The table below lists the change in volume per atom and distance to the site's neighbours of 9 point defects in crystals that contain aluminium, all calculated with PET-OMat-S+D3(BJ) in UPET.

| crystal | crystal structure | defect | change in volume (%) | mean distance to neighbours (Å) |
|---|---|---|---|---|
| AlInP2 | R3m | Sn-doped, cell of 52 atoms | -0.17 | 2.50 |
| Al2O3 | R-3c | P-doped, cell of 40 atoms | 1.96 | 2.08 |
| AlPS4 | I222 | 6.25% I | 4.73 | 2.76 |
| Al2GaP3 | P3m1 | 8.33% Si | 1.06 | 2.38 |
| ScAlN2 | C2/m | 25% Cd, +1% biaxial strain in the (11-20) plane | 3.59 | 2.25 |
| Al5In2As4P3 | R3m | Te-doped, cell of 42 atoms | 1.65 | 2.71 |
| Al2Ga2InAs5 | R3m | 16.7% Sn | 1.94 | 2.64 |
| AlGaInSb3 | P3m1 | S-doped, cell of 24 atoms | -1.49 | 2.56 |
| GaAl3N4 | Pm-3m | Mg-doped, cell of 32 atoms | 1.22 | 2.09 |

- Of all the crystals in the table, AlPS4 with 6.25% I shows the largest change in volume per atom (4.73 %) and S-doped AlGaInSb3 the smallest (-1.49 %).
- No consistent pattern links the change in volume per atom to the distance to the site's neighbours among the crystals listed.
- Among the 4 crystals that contain indium, the change in volume per atom averages 0.48 %, whereas the others give a mean of 2.51 %.
- Although the change in volume per atom of P-doped Al2O3 (1.96 %) is almost equal to that of Al2Ga2InAs5 with 16.7% Sn (1.94 %), their distances to the site's neighbours differ markedly, at 2.08 Å and 2.64 Å.